The following table holds elastic constant C11 and density of 12 crystals of space group P4/mmm, as computed with PET-OMAD-S in UPET.

| crystal | C11 (GPa) | density (g/cm³) |
|---|---|---|
| HfWC2 | 485.70 | 14.4 |
| Cu2AgPt | 284.18 | 13.2 |
| TiTa2Ru3 | 344.37 | 13.2 |
| VWSi4 | 329.68 | 7.4 |
| CdSnTeSe | 77.96 | 6.8 |
| Nb2SiC | 330.45 | 6.8 |
| CaIn2Sn | 73.31 | 6.4 |
| NaScPd2 | 67.60 | 6.4 |
| ZrSiN2 | 359.83 | 5.5 |
| NaSn | 54.05 | 4.7 |
| CsCuICl | 16.23 | 3.9 |
| CsSnBrCl2 | 56.29 | 3.8 |

The density is highest for HfWC2 (14.4 g/cm³) and lowest for CsSnBrCl2 (3.8 g/cm³). The table shows the density mostly following the elastic constant C11: higher elastic constant C11, higher density. ZrSiN2 and Cu2AgPt do not fit the tendency. With the higher elastic constant C11 (359.83 GPa against 284.18 GPa), ZrSiN2 still has the lower density (5.5 g/cm³ against 13.2 g/cm³).